## Calculated density, band gap and lattice parameter a for crystals of space group R-3c that contain oxygen

For this exercise we calculated the density, band gap and lattice parameter a of 8 crystals of space group R-3c that contain oxygen with AM05, using SIESTA 5.4.2, and collected the results in the table. The mean atomic mass in the table is not a result of the calculations. It follows from the formula alone.

| crystal | density (g/cm³) | mean atomic mass (u) | band gap (eV) | a (Å) |
|---|---|---|---|---|
| AgSbO3 | 7.4 | 56 | 0.00 | 5.6275 |
| LaNiO3 | 7.4 | 49 | 0.00 | 5.4125 |
| LaVO3 | 6.7 | 48 | 0.00 | 5.5322 |
| SrNbO3 | 5.8 | 46 | 0.00 | 5.6994 |
| Ga2O3 | 6.3 | 37 | 2.42 | 5.0470 |
| Ti2O3 | 4.7 | 29 | 0.00 | 5.0524 |
| VBO3 | 4.2 | 22 | 0.00 | 4.6087 |
| TiBO3 | 3.8 | 21 | 0.00 | 4.6656 |

Crystals with a larger lattice parameter a mostly have a higher mean atomic mass as well, although this is a tendency rather than a strict rule. Compare SrNbO3 with LaNiO3. Although SrNbO3 has the larger lattice parameter a of the two (5.6994 Å against 5.4125 Å), its mean atomic mass of 46 u is lower than the 49 u of LaNiO3. Of the crystals in the table, SrNbO3 has the largest lattice parameter a, 5.6994 Å, and VBO3 has the smallest, 4.6087 Å.